**Calculated maximum zone-centre phonon frequency without LO shift and effective hole mass for crystals that contain hafnium**

Listed below are 16 crystals that contain hafnium together with their maximum zone-centre phonon frequency without LO shift and effective hole mass. All values were obtained from LDA calculations performed in GPAW.

```
crystal	structure	max. phonon at Γ, no LO shift (cm⁻¹)	hole mass (mₑ)
HfNiSn	half-Heusler	236.8	0.6
Zr3HfO8	C222	808.8	1.1
HfPdSn	half-Heusler	198.2	0.5
HfHg2Se4	I-4	236.3	0.9
HfPtSi	half-Heusler	267.4	0.5
HfGeO4	Cmmm	828.3	1.6
HfNiSi	half-Heusler	315.6	0.7
HfPtSn	half-Heusler	176.2	0.4
HfPdSi	half-Heusler	275.6	0.5
HfPdPb	half-Heusler	184.9	0.4
HfSnO3	cubic perovskite	616.0	0.4
HfTiO4	I-4m2	702.9	2.4
HfPI	P3m1	310.9	0.7
HfGeO4	I-4m2	765.1	3.8
HfPdGe	half-Heusler	212.8	0.5
HfNiGe	half-Heusler	255.5	0.5
```

The maximum zone-centre phonon frequency without LO shift ranges from 176.2 cm⁻¹ for HfPtSn to 828.3 cm⁻¹ for HfGeO4 (Cmmm). In general, a higher maximum zone-centre phonon frequency without LO shift is accompanied by a larger effective hole mass, with some exceptions.

HfSnO3 and HfHg2Se4 run against the tendency: with a maximum zone-centre phonon frequency without LO shift of 616.0 cm⁻¹ against 236.3 cm⁻¹, HfSnO3 has the higher maximum zone-centre phonon frequency without LO shift, whereas its effective hole mass, 0.4 mₑ against 0.9 mₑ, is smaller. Separating the 5 crystals that contain oxygen from the others gives mean values of the maximum zone-centre phonon frequency without LO shift of 744.2 cm⁻¹ and 242.7 cm⁻¹, respectively.